## Films that contain oxygen, calculated ionisation energy and band gap

The ionisation energy and band gap below were calculated for 15 films that contain oxygen with revPBE, using GPAW. The geometries come from an earlier relaxation with PBE.

```
crystal           crystal structure                     film  ionisation energy (eV)  band gap (eV)
SiO2(110)                    C222_1                    4.4 Å                     7.9           5.89
TiO2(100)                      Pbcn                    6.9 Å                     7.7           2.56
Y2Al2SeO5(11-20)                  –  11 Å, Se at the surface                     6.9           2.84
Al2O3(100)                     C2/m                   17.4 Å                     6.7           4.33
YAlO3(11-20)                      –   11 Å, O at the surface                     6.3           4.09
Ta2O5(100)                     Pmmn                    9.7 Å                     6.0           2.09
HfTiO4(001)                    P2/c                    5.1 Å                     5.9           2.76
YClO(100)                    P4/nmm                    9.8 Å                     5.8           4.25
MgZnO2(11-20)                  P3m1                    8.2 Å                     5.6           2.17
MgSiO3(001)                    C2/c                    5.0 Å                     5.6           3.18
Rh2O3(0001)                    R-3c                    9.4 Å                     4.8           0.45
HfO2(100)                  P4_2/nmc                    5.4 Å                     4.6           2.60
Bi2SeO2(101)                 I4/mmm                   11.2 Å                     4.5           1.36
ZrO2(010)                    P2_1/c                    7.9 Å                     3.7           2.11
Cs2O(11-20)                    R-3m                   10.7 Å                     1.9           0.62
```

The highest ionisation energy belongs to SiO2(110) (7.9 eV), the lowest to Cs2O(11-20) (1.9 eV). A higher ionisation energy tends to go with a larger band gap. Compare TiO2(100) with YClO(100). With 7.7 eV, TiO2(100) has the higher ionisation energy (against 5.8 eV), yet its band gap of 2.56 eV is smaller than the 4.25 eV of YClO(100).